A table of density, effective electron mass, volume per atom and band gap for crystals that contain bromine

For 6 crystals that contain bromine the table gives density, effective electron mass, volume per atom and band gap, each value calculated at the optB88-vdW level with VASP.

\begin{tabular}{lrrrr}
\hline
crystal & density (g/cm³) & electron mass (mₑ) & volume per atom (Å³) & band gap (eV) \\
\hline
ThBrN (P4/nmm) & 8.383 & 0.738 & 21.52 & 2.529 \\
Tl2BrCl (P4/mmm) & 7.239 & 0.257 & 30.05 & 1.901 \\
KAuBr2 (P-3m1) & 5.607 & 0.301 & 29.31 & 0.912 \\
SnPBr (P3m1) & 4.658 & 0.508 & 27.28 & 0.462 \\
Th2BrN2Cl (P4mm) & 8.210 & 0.726 & 20.48 & 2.479 \\
ZrAsBr (P3m1) & 5.090 & 0.998 & 26.75 & 1.496 \\
\hline
\end{tabular}

Of all the crystals here, the effective electron mass is largest for ZrAsBr (0.998 mₑ) and smallest for Tl2BrCl (0.257 mₑ). If you sort by effective electron mass, the volumes per atom tend to drop as you go, so a larger effective electron mass mostly goes with a smaller volume per atom. Compare ZrAsBr with Th2BrN2Cl. The effective electron mass is larger for ZrAsBr (0.998 mₑ against 0.726 mₑ), but the volume per atom of ZrAsBr is larger (26.75 Å³ against 20.48 Å³).